Crystals of three elements, computed minimum direct gap and volume per atom

The table below lists the minimum direct gap and volume per atom of 8 crystals of three elements, calculated with LDA+U in Quantum ESPRESSO. Unlike the other columns, the mean atomic mass is not obtained from the calculations but from the composition.

```
crystal,minimum direct gap (eV),mean atomic mass (u),volume per atom (Å³)
Zn4SeS3 (P3m1),1.68,55,19.443
Cd4SeS3 (P3m1),0.63,78,24.759
Mg3ZnO4 (Pm-3m),3.72,25,9.126
MgZnO2 (P3m1),2.21,30,11.453
MgZnO2 (R-3m),3.47,30,9.210
Ti2CO2 (I-4m2),1.02,28,12.011
Zn2SiO4 (spinel),3.10,32,9.374
MgZn3O4 (Pm),1.81,36,11.490
```

In most cases, a crystal with a larger volume per atom has a smaller minimum direct gap. The tendency does not hold for Zn4SeS3 and Ti2CO2. Although the volume per atom of Zn4SeS3 is larger (19.443 Å³, compared with 12.011 Å³), its minimum direct gap of 1.68 eV is larger than the 1.02 eV of Ti2CO2. Of the crystals in the table, Mg3ZnO4 has the largest minimum direct gap (3.72 eV) and Cd4SeS3 the smallest (0.63 eV).